### Maximum zone-centre phonon frequency without LO shift, Young's modulus and transverse speed of sound for a set of crystals that contain sodium

This table gives calculated maximum zone-centre phonon frequency without LO shift, Young's modulus and transverse speed of sound for 9 crystals that contain sodium. The method is CHGNet 0.3.0, and the calculations were done in the chgnet package.

| crystal | structure | max. phonon at Γ, no LO shift (cm⁻¹) | Young's modulus (GPa) | transverse speed of sound (km/s) |
|---|---|---|---|---|
| Na2FeCoF6 | C2/m | 396.95 | 24.6 | 1.5 |
| Na2MnFeF6 | C2/m | 348.41 | 40.4 | 2.1 |
| NaLuCo4O8 | F-43m | 686.91 | 76.3 | 2.1 |
| Na2CoSnO4 | C2/m | 502.61 | 65.8 | 2.2 |
| Na2VOsO6 | R-3 | 698.72 | 90.1 | 2.4 |
| Na2TaOsO6 | R-3 | 765.37 | 133.2 | 2.7 |
| NaHf2FeO6 | Amm2 | 830.73 | 133.0 | 2.8 |
| NaH | rock salt | 334.63 | 30.7 | 2.8 |
| NaLaTaAlO6 | F-43m | 930.05 | 202.3 | 3.4 |

The maximum zone-centre phonon frequency without LO shift ranges from 334.63 cm⁻¹ for NaH to 930.05 cm⁻¹ for NaLaTaAlO6. The maximum zone-centre phonon frequency without LO shift mostly follows the Young's modulus. A higher Young's modulus usually comes with a higher maximum zone-centre phonon frequency without LO shift.

Not every crystal fits. Na2MnFeF6 has the higher Young's modulus (40.4 GPa, against 24.6 GPa for Na2FeCoF6) but the lower maximum zone-centre phonon frequency without LO shift (348.41 cm⁻¹, against 396.95 cm⁻¹). Crystals that contain oxygen, 6 in all, average 735.73 cm⁻¹ in maximum zone-centre phonon frequency without LO shift, against 360.00 cm⁻¹ for the rest.